Electron affinity and ionisation energy for sheets that contain selenium

This table collects 8 sheets that contain selenium together with their electron affinity and ionisation energy. The values come from calculations with HSE06, run in VASP. Keep in mind that the structures were first relaxed with PBE+D3(BJ), and only then were the values calculated with another method.

| crystal | form | electron affinity (eV) | ionisation energy (eV) |
|---|---|---|---|
| Al2SeS | single layer | 3.77 | 6.65 |
| LiHf2CuSe5 | single layer | 4.01 | 5.17 |
| BiSbTe2Se | 2 layers | 4.39 | 5.12 |
| Sb2Te2Se | 3 layers | 4.39 | 4.83 |
| ZrHf3Se4S4 | 2 layers | 5.01 | 6.28 |
| ZrSe2 | 2 layers | 5.04 | 5.98 |
| GeSn2Se6 | single layer | 5.23 | 6.34 |
| HfSnSe2S2 | single layer | 6.19 | 6.27 |

The largest electron affinity belongs to HfSnSe2S2 (6.19 eV), and the smallest to Al2SeS (3.77 eV). For this set of crystals, there is no clear link between the electron affinity and the ionisation energy.